# Table of Debye temperature, Poisson's ratio, longitudinal speed of sound and volume per atom for crystals that contain cobalt

None of the numbers below were measured. The Debye temperature, Poisson's ratio, longitudinal speed of sound and volume per atom of these 11 crystals that contain cobalt were calculated with MACE-MPA-0 in MACE.

```json
[
  {"crystal": "Co3Rh", "structure": "Cmmm", "elastic Debye temperature (K)": 493, "Poisson's ratio": 0.270, "longitudinal speed of sound (km/s)": 6.07, "volume per atom (Å³)": 12.0},
  {"crystal": "Al2CoRh", "structure": "Imm2", "elastic Debye temperature (K)": 550, "Poisson's ratio": 0.271, "longitudinal speed of sound (km/s)": 6.90, "volume per atom (Å³)": 12.6},
  {"crystal": "MnCo2Ni5", "structure": "Cmmm", "elastic Debye temperature (K)": 501, "Poisson's ratio": 0.278, "longitudinal speed of sound (km/s)": 6.09, "volume per atom (Å³)": 11.2},
  {"crystal": "Co2Ni3Cu", "structure": "Cm", "elastic Debye temperature (K)": 460, "Poisson's ratio": 0.300, "longitudinal speed of sound (km/s)": 5.77, "volume per atom (Å³)": 11.1},
  {"crystal": "Co5AgPd", "structure": "P2_1/m", "elastic Debye temperature (K)": 402, "Poisson's ratio": 0.302, "longitudinal speed of sound (km/s)": 5.30, "volume per atom (Å³)": 12.8},
  {"crystal": "CoNiCu2", "structure": "P4mm", "elastic Debye temperature (K)": 420, "Poisson's ratio": 0.304, "longitudinal speed of sound (km/s)": 5.36, "volume per atom (Å³)": 11.5},
  {"crystal": "Fe3Co2Ni6Pt", "structure": "Pm", "elastic Debye temperature (K)": 433, "Poisson's ratio": 0.305, "longitudinal speed of sound (km/s)": 5.57, "volume per atom (Å³)": 11.7},
  {"crystal": "CoNi5PdIrSi8", "structure": "Pm", "elastic Debye temperature (K)": 452, "Poisson's ratio": 0.309, "longitudinal speed of sound (km/s)": 6.02, "volume per atom (Å³)": 12.7},
  {"crystal": "Al4CoCu", "structure": "C2/m", "elastic Debye temperature (K)": 409, "Poisson's ratio": 0.355, "longitudinal speed of sound (km/s)": 6.14, "volume per atom (Å³)": 13.5},
  {"crystal": "HfTaCo4Ge4", "structure": "Cmmm", "elastic Debye temperature (K)": 322, "Poisson's ratio": 0.367, "longitudinal speed of sound (km/s)": 5.06, "volume per atom (Å³)": 14.1},
  {"crystal": "Co3Ir2Si10", "structure": "C2/m", "elastic Debye temperature (K)": 357, "Poisson's ratio": 0.387, "longitudinal speed of sound (km/s)": 5.95, "volume per atom (Å³)": 14.0}
]
```

Look down the table and a trend appears: crystals whose volume per atom is larger usually have a Debye temperature that is lower. Not every crystal fits. Al2CoRh has a volume per atom of 12.6 Å³ and Co2Ni3Cu one of 11.1 Å³, so the volume per atom of Al2CoRh is larger. Yet the Debye temperature of Al2CoRh is higher: 550 K against 460 K. On average, the volume per atom is 11.6 Å³ for the 5 crystals that contain nickel and 13.2 Å³ for the others. Of all the crystals here, HfTaCo4Ge4 has the largest volume per atom (14.1 Å³) and Co2Ni3Cu the smallest (11.1 Å³).

Keep in mind that some of these crystals exist only on paper, and calculations like these cannot show whether all of them can be made.